**Computed density of states near the Fermi level and density of crystals of three elements**

We calculate the density of states near the Fermi level and density of 7 crystals of three elements with MS0 in VASP and collect the values in the table below.

```
crystal           DOS within 0.2 eV of the Fermi level (states/eV per atom)  density (g/cm³)
TiVGe (P4/nmm)                                                         0.53              6.4
Si5Sn2Pb (Cmm2)                                                        0.02              4.8
Ba3MgO (Pm-3m)                                                         0.89              4.3
Zr4CN3 (Cmmm)                                                          0.28              7.1
Co2Sn3Pb (Fmm2)                                                        0.44             10.3
As2SeO2 (I4/mmm)                                                       0.04              6.1
Si4CN3 (Cmmm)                                                          0.23              3.8
```

The density and the density of states near the Fermi level show no clear relation in this table. Si5Sn2Pb shows the lowest density of states near the Fermi level, 0.02 states/eV per atom, and Ba3MgO the highest, 0.89 states/eV per atom.